These are my PET-OMat-S results from UPET for 12 crystals of space group P-4m2, listing the elastic constant C13 and elastic constant C33 of each.

```json
[
  {"crystal": "Ni3Pt3Sb2", "C13 (GPa)": 144.1, "C33 (GPa)": 226},
  {"crystal": "Ni3Pt3Pb2", "C13 (GPa)": 125.9, "C33 (GPa)": 219},
  {"crystal": "Sc2Cu3Ru3C2", "C13 (GPa)": 114.7, "C33 (GPa)": 326},
  {"crystal": "ZnCdO2", "C13 (GPa)": 98.3, "C33 (GPa)": 134},
  {"crystal": "Cu3SnO", "C13 (GPa)": 71.5, "C33 (GPa)": 90},
  {"crystal": "B2SbAs", "C13 (GPa)": 58.1, "C33 (GPa)": 208},
  {"crystal": "ZnPbS2", "C13 (GPa)": 43.8, "C33 (GPa)": 75},
  {"crystal": "Ca2AgAuSb4", "C13 (GPa)": 34.9, "C33 (GPa)": 64},
  {"crystal": "ZrSnSe4", "C13 (GPa)": 34.5, "C33 (GPa)": 61},
  {"crystal": "AlGa7Sb8", "C13 (GPa)": 32.0, "C33 (GPa)": 74},
  {"crystal": "KCrCuN2", "C13 (GPa)": 24.5, "C33 (GPa)": 113},
  {"crystal": "CsLiSnN2", "C13 (GPa)": 22.1, "C33 (GPa)": 79}
]
```

I see a tendency for a higher elastic constant C33 to come with a higher elastic constant C13, with a few entries that don't follow it. I'd point to KCrCuN2 and ZnPbS2 as one exception. The elastic constant C33 is 113 GPa for KCrCuN2 and 75 GPa for ZnPbS2, while the elastic constant C13 is 24.5 GPa for KCrCuN2 and 43.8 GPa for ZnPbS2, so the elastic constant C13 of KCrCuN2 is lower despite its higher elastic constant C33. I also see this with CsLiSnN2 compared to Ca2AgAuSb4. The elastic constant C33 of CsLiSnN2 is higher, 79 GPa against 64 GPa, while its elastic constant C13 is lower, 22.1 GPa against 34.9 GPa. The elastic constant C13 ranges from 22.1 GPa for CsLiSnN2 up to 144.1 GPa for Ni3Pt3Sb2.